Crystals of space group P3m1: calculated formation energy, band gap and mean nearest-neighbour distance

We used the unnamed code with r2SCAN+SOC to calculate the formation energy, band gap and mean nearest-neighbour distance of 7 crystals of space group P3m1, and the table summarizes what came out. The mean atomic mass listed in the table is taken from the formula rather than from the calculations.

```
crystal,formation energy (eV/atom),band gap (eV),mean atomic mass (u),mean nearest-neighbour distance (Å)
Zr2Ta2CN,-0.9336,0.00,95,2.2205
GaAlAs2,-0.5358,1.10,62,2.4537
CuAuPdSn2,-0.1615,0.00,121,2.6792
TiWC,-0.5500,0.00,81,2.1153
GaAlN2,-1.1360,3.39,31,1.9057
MgZrSeC,-0.3680,1.22,52,2.2073
GaAlP2,-0.6271,1.79,40,2.3644
```

Each step down the group decreases the band gap, as the series GaAlN2 3.39 eV, GaAlP2 1.79 eV, GaAlAs2 1.10 eV shows. The mean atomic mass and the band gap broadly move in opposite directions: a higher mean atomic mass usually comes with a smaller band gap.